**Calculated maximum zone-centre phonon frequency without LO shift, basal-plane lattice thermal conductivity at 300 K and mean nearest-neighbour distance for a set of crystals that contain boron**

This screening covered 10 crystals that contain boron. Their maximum zone-centre phonon frequency without LO shift, basal-plane lattice thermal conductivity at 300 K and mean nearest-neighbour distance were computed with PBEsol in the unnamed code and are collected in the table.

| crystal | structure | max. phonon at Γ, no LO shift (cm⁻¹) | basal-plane lattice thermal conductivity at 300 K (W/(m K)) | mean nearest-neighbour distance (Å) |
|---|---|---|---|---|
| B7Sb2As2P3 | R3m | 793.63 | 201.6 | 2.029 |
| B5SbAsP3 | R3m | 782.08 | 209.0 | 1.994 |
| B5SbAs3P | R3m | 760.77 | 305.2 | 2.047 |
| B3SbAsP | P3m1 | 755.44 | 199.5 | 2.033 |
| GaB2As3 | P3m1 | 657.79 | 68.0 | 2.122 |
| GaB2SbAs2 | P3m1 | 650.97 | 53.4 | 2.143 |
| CuBSe2 | I-42d | 583.05 | 8.4 | 2.149 |
| GaB2Sb3 | P3m1 | 571.77 | 34.7 | 2.323 |
| Ga4B2Sb3As3 | P3m1 | 566.25 | 5.1 | 2.379 |
| Ga3B2Sb5 | R3m | 559.89 | 18.7 | 2.433 |

Of all the crystals in the table, B5SbAs3P has the highest basal-plane lattice thermal conductivity at 300 K (305.2 W/(m K)) and Ga4B2Sb3As3 has the lowest basal-plane lattice thermal conductivity at 300 K (5.1 W/(m K)). In this set, a higher basal-plane lattice thermal conductivity at 300 K generally comes with a higher maximum zone-centre phonon frequency without LO shift, although the relation is not strict. Compare B5SbAs3P and B7Sb2As2P3. The basal-plane lattice thermal conductivity at 300 K of B5SbAs3P (305.2 W/(m K)) is higher than that of B7Sb2As2P3 (201.6 W/(m K)), but the maximum zone-centre phonon frequency without LO shift of B5SbAs3P (760.77 cm⁻¹) is lower than that of B7Sb2As2P3 (793.63 cm⁻¹). Among the crystals that contain phosphorus, 4 in number, the mean basal-plane lattice thermal conductivity at 300 K is 228.8 W/(m K), against 31.4 W/(m K) among the others.